Point defects in crystals that contain silicon and their maximum atomic spin moment and gap between filled and empty levels

This table covers 8 point defects in crystals that contain silicon. For each, it gives the maximum atomic spin moment and gap between filled and empty levels. We calculated them with HSE06 in VASP 6.6.1. A separate relaxation with LDA gave the crystal structures used here.

| crystal | crystal structure | defect | max. spin moment of an atom (μB) | gap between filled and empty levels (eV) |
|---|---|---|---|---|
| In2Si2O7 | C2/m | 14.3% N | 0.6 | 2.491 |
| TiSi2O6 | C222 | 25% Sb | 0.2 | 1.202 |
| Si2GeN4 | Pm | N vacancy (site 2 of 8), cell of 27 atoms | 0.2 | 1.129 |
| Si3Ge3N8 | P-6 | N vacancy (next to 3 Ge), cell of 27 atoms | 0.1 | 0.476 |
| TiSiO4 | Cmmm | Si vacancy, cell of 23 atoms | 0.9 | 0.466 |
| Na4SiGeO6 | Cm | Na vacancy (site 2 of 4), cell of 23 atoms | 0.3 | 0.304 |
| Si3SnO8 | Cmmm | B-doped, cell of 24 atoms | 0.3 | 0.232 |
| La2Si3O9 | P6_3/m | Ga-doped, cell of 28 atoms | 0.2 | 0.197 |

In this table, the maximum atomic spin moment of the Si vacancy in TiSiO4 is the largest, at 0.9 μB. That of the N vacancy in Si3Ge3N8 is the smallest, at 0.1 μB. The maximum atomic spin moment and the gap between filled and empty levels show no clear relation in this table. The 3 crystals that contain germanium have a mean maximum atomic spin moment of 0.2 μB. The others have a mean of 0.4 μB.